Formation energy and band gap of crystals that contain rubidium

VASP was used with PBEsol to calculate formation energy and band gap. The calculations cover 6 crystals that contain rubidium. The table below gives the results.

```
crystal             formation energy (eV/atom)  band gap (eV)
Rb2Sn2O3 (R-3m)                        −1.4884           0.95
RbK3Na4S4 (P-43m)                      −0.9979           2.23
Rb6CuAuO2 (P-6m2)                      −0.5032           1.05
Rb3Lu2P3 (R-3m)                        −0.4138           0.00
RbGa6Au4 (P-6m2)                       −0.2643           0.00
RbAg2SbTe4 (I-42m)                     −0.1475           0.00
```

The data show an inverse tendency. A higher formation energy generally comes with a smaller band gap. Compare RbK3Na4S4 with Rb2Sn2O3. The formation energy is −0.9979 eV/atom for RbK3Na4S4 and −1.4884 eV/atom for Rb2Sn2O3, so it is higher for RbK3Na4S4. The band gap is 2.23 eV for RbK3Na4S4 and 0.95 eV for Rb2Sn2O3, which is larger for RbK3Na4S4.

Whether each crystal can be made is not determined by calculations of this kind. Some are known only on paper.